# Crystals that contain sulfur: minimum direct gaps

With PBEsol+D3(BJ) in SIESTA, the minimum direct gaps were calculated for 13 crystals that contain sulfur. The table collects the results. The geometries come from an earlier relaxation with PBE. Unlike the other columns, the mean atomic mass was not calculated but taken from the formula.

```
crystal           minimum direct gap (eV)  mean atomic mass (u)
BaAg2SnS4 (I222)                     0.95                  75.0
Zn3HgS4 (Cm)                         1.19                  65.6
Zn3Se2S (P3m1)                       1.35                  64.4
AlAgSeS (Cc)                         1.54                  61.5
LaSO (Cmce)                          1.88                  62.3
ZnS (P6_3mc)                         2.17                  48.7
ZnS (R3m)                            2.17                  48.7
InPS4 (I-4)                          2.34                  45.7
Mg2SeS (R3m)                         2.57                  39.9
CsCuH4SO5 (Cm)                       2.65                  26.0
CsAgH4SO5 (Cm)                       3.36                  29.7
CsKH4SO5 (Cm)                        4.27                  24.0
CsLiH4SO5 (Cm)                       4.95                  21.3
```

The largest minimum direct gap in the table belongs to CsLiH4SO5, at 4.95 eV, and the smallest to BaAg2SnS4, at 0.95 eV. As a tendency, minimum direct gap drops as mean atomic mass grows. Entries with a higher mean atomic mass generally show a smaller minimum direct gap. One exception is LaSO: its mean atomic mass is higher than that of AlAgSeS (62.3 u against 61.5 u), yet its minimum direct gap is larger, at 1.88 eV against 1.54 eV.